# Survey of mean nearest-neighbour distance and minimum direct gap in crystals of three elements

For this screening we calculated the mean nearest-neighbour distance and minimum direct gap of 14 crystals of three elements using WC as implemented in SIESTA 5.4.2, and the results are collected in the table. The column with the mean atomic mass needs no calculation, since it follows from the chemical formula.

\begin{tabular}{lrrr}
\hline
crystal & mean nearest-neighbour distance (Å) & minimum direct gap (eV) & mean atomic mass (u) \\
\hline
ScAlO3 (R-3) & 1.93 & 4.58 & 24 \\
CuScO2 (P6\_3/mmc) & 1.90 & 2.44 & 35 \\
Al3GaO6 (R3) & 1.88 & 4.61 & 25 \\
Li6PbO5 (I4mm) & 1.97 & 1.51 & 27 \\
CsSnF3 (cubic perovskite) & 2.54 & 1.35 & 62 \\
TiCoSb (half-Heusler) & 2.53 & 1.80 & 76 \\
MgCdTe2 (I-42d) & 2.80 & 1.58 & 98 \\
Na3I2Br (P-3m1) & 3.12 & 3.51 & 67 \\
Zn3CdO4 (Cm) & 1.99 & 0.39 & 47 \\
Na2SiO3 (Cmc2\_1) & 1.86 & 4.25 & 20 \\
CsLi3S2 (P-3m1) & 2.50 & 2.86 & 36 \\
AlBN2 (P3m1) & 1.65 & 5.13 & 16 \\
Mg2TeSe (R3m) & 2.65 & 1.74 & 64 \\
Sc2SeS2 (I-4m2) & 2.50 & 0.52 & 47 \\
\hline
\end{tabular}

The mean nearest-neighbour distance spans from 1.65 Å for AlBN2 up to 3.12 Å for Na3I2Br. The mean atomic mass and the mean nearest-neighbour distance follow each other fairly well. A higher mean atomic mass usually means a larger mean nearest-neighbour distance. An exception to this trend shows up with TiCoSb and Mg2TeSe. Although TiCoSb has the higher mean atomic mass of the two (76 u against 64 u), its mean nearest-neighbour distance is smaller, at 2.53 Å against 2.65 Å.